The table lists the density and volume per atom of 8 crystals that contain germanium, calculated with PBE in the unnamed code. Unlike the other columns, the mean atomic mass was not calculated but taken from the formula.

| crystal | density (g/cm³) | mean atomic mass (u) | volume per atom (Å³) |
|---|---|---|---|
| ZrHf2Ge3 (P4mm) | 8.09 | 111 | 22.79 |
| Ge3Se (I4/mmm) | 5.95 | 74 | 20.71 |
| Si4Ge (I4/m) | 3.85 | 37 | 15.97 |
| SrPt4Ge12 (Im-3) | 8.57 | 102 | 19.82 |
| SiGe7 (P6_3mc) | 4.79 | 67 | 23.24 |
| Zr4HfGe3 (P6_322) | 7.96 | 95 | 19.85 |
| Si2Ge (P-4n2) | 3.87 | 43 | 18.43 |
| ZnGeN3 (I4/mcm) | 6.03 | 36 | 9.92 |

Across the table, the density spans from 3.85 g/cm³ for Si4Ge up to 8.57 g/cm³ for SrPt4Ge12. The mean atomic mass mostly increases with the density, so a higher density usually means a higher mean atomic mass. The tendency does not hold for ZnGeN3 and SiGe7. Although ZnGeN3 has a higher density, 6.03 g/cm³ compared with 4.79 g/cm³, its mean atomic mass of 36 u is lower than the 67 u of SiGe7. SiGe7 is less dense than ZnGeN3 despite heavier atoms. Its volume per atom is 23.24 Å³, whereas that of ZnGeN3 is 9.92 Å³. Density is the ratio of mean atomic mass to volume per atom. The larger volume of SiGe7 therefore explains its lower density. The 3 crystals that contain silicon have a mean density of 4.17 g/cm³, compared with 7.32 g/cm³ for the others.